# Band gap and net spin moment per atom of films with (0001) faces that contain oxygen

Calculations with PBEsol in the unnamed plane-wave code supplied the band gap and net spin moment per atom shown for the 7 films with (0001) faces that contain oxygen in this table.

| crystal | crystal structure | film | band gap (eV) | net moment per atom (μB) |
|---|---|---|---|---|
| Fe2O3(0001) | R-3c | 6.6 Å | 0.0 | 0.9 |
| TiNiO3(0001) | R-3 | 9.0 Å | 0.5 | 0.4 |
| TiFeO3(0001) | R-3 | 9.2 Å | 0.0 | 0.8 |
| V2O3(0001) | R-3c | 4.7 Å | 0.0 | 0.8 |
| Gd2SeO2(0001) | – | 12 Å, Se at the surface | 0.7 | 2.8 |
| Gd2O3(0001) | – | 12 Å, O at the surface | 3.0 | 2.8 |
| Gd2SO2(0001) | – | 12 Å, S at the surface | 1.7 | 2.8 |

The net spin moment per atom and the band gap move largely in step, and a larger band gap is found mostly among the crystals whose net spin moment per atom is larger. Not every pair follows it, however. For Fe2O3(0001) the net spin moment per atom is 0.9 μB and for TiNiO3(0001) it is 0.4 μB, so Fe2O3(0001) has the larger net spin moment per atom, but its band gap of 0.0 eV is smaller than the 0.5 eV found for TiNiO3(0001).